Table of effective electron mass and band gap for crystals of space group P3m1 that contain tellurium

I ran r2SCAN calculations in VASP on 6 crystals of space group P3m1 that contain tellurium to get their effective electron mass and band gap. The table gives the results. Before these calculations I relaxed the structures with PBE. The mean atomic mass is not a result of the calculations. It follows directly from the formula.

```
crystal     electron mass (mₑ)  band gap (eV)  mean atomic mass (u)
Cd5HgTe6                  0.06          0.595                 127.4
Cd8TeSe7                  0.09          0.934                  98.7
Zn2TeSe                   0.12          0.921                  84.3
Pb3TeSeS                  0.16          0.861                 143.4
Ge2SnTe2Se                0.25          0.660                  99.7
WMoTeO9                   0.64          1.598                  45.9
```

- Crystals with a larger band gap mostly have a lower mean atomic mass, though not without exceptions.
- Compare Cd8TeSe7 with Zn2TeSe: the first has the larger band gap (0.934 eV against 0.921 eV) and still the higher mean atomic mass (98.7 u against 84.3 u).
- In this set the band gap is smallest for Cd5HgTe6 (0.595 eV) and largest for WMoTeO9 (1.598 eV).